The table lists 6 crystals of space group P31m that contain tin with their band gap, bulk modulus, lattice parameter c and Young's modulus, calculated with PBEsol in the unnamed plane-wave code.

```
crystal,band gap (eV),bulk modulus (GPa),c (Å),Young's modulus (GPa)
SiSn5C6,1.487,148.0,5.683,244.7
Si2SnC,0.212,110.7,6.091,171.8
Si9Ge2Sn,0.195,83.5,6.466,134.4
Si2GeSn,0.193,70.6,6.699,111.6
SiGe6Sn5,0.000,56.2,6.980,84.0
Si3Ge6SnPb2,0.000,57.6,6.890,79.1
```

A larger band gap tends to go with a higher Young's modulus in this table.

PBEsol usually underestimates band gaps compared with measurement.